# Band gaps for crystals that contain aluminium

For 10 crystals that contain aluminium, GPAW 26.7.0 calculations at the WC level give the band gaps shown below. The structures used here were relaxed with PBEsol in advance. The mean atomic mass is derived from the formula alone.

```
crystal                 mean atomic mass (u)  band gap (eV)
ScAl (CsCl type)                        36.0           0.00
LaLuAl2O6 (Imm2)                        46.4           4.38
Al5Co2 (P6_3/mmc)                       36.1           0.00
GaAlAs2 (P3m1)                          61.6           0.70
AlGaBi2 (P3m1)                         128.7           0.00
Al5AsP4 (I-4)                           33.4           1.41
Al4AsP3 (Pm)                            34.5           1.32
AlGa3In2P6 (P3m1)                       54.3           0.78
TiAl2GaO6 (R3)                          26.8           0.00
Cs2AlInBr4Cl2 (I4/mmm)                  79.8           2.03
```

Here mean atomic mass says little about band gap.